### How crystals that contain nitrogen compare in band gaps

Using VASP and HSEsol, we calculated the band gaps for 14 crystals that contain nitrogen, and the table shows the results. The atomic positions and cell shapes come from an earlier relaxation with r2SCAN. Unlike the other properties, the mean atomic mass needs no calculation beyond simple arithmetic, since it comes straight from the formula.

```
crystal,structure,band gap (eV),mean atomic mass (u)
Pt2IN,P-4m2,0.0,132.8
TaNb3As2N2,Cm,0.0,79.7
CuBiNF,P3m1,1.1,76.4
GaIn2SbN2,Imm2,0.0,74.9
YIn2N3,C2/c,1.8,60.1
Sn3N4,P6_3/m,1.3,58.9
AlIn3PN3,P3m1,0.0,55.6
GeSn2N4,P2_1/m,1.8,52.3
Y3Sc2In3N8,Cm,2.1,50.8
Sc3GaIn4N8,P3m1,1.8,48.5
Sr2CrN3,P-1,1.9,44.9
Y2ScGaN4,Pm,2.7,43.6
Y3Sc2Al3N8,Cm,2.3,34.4
Al2GaB3N6,P3m1,4.8,20.0
```

There is a clear tendency here for a larger band gap to come with a lower mean atomic mass. CuBiNF and AlIn3PN3 go against this trend. CuBiNF has the larger band gap (1.1 eV against 0.0 eV), yet its mean atomic mass is higher, at 76.4 u against 55.6 u.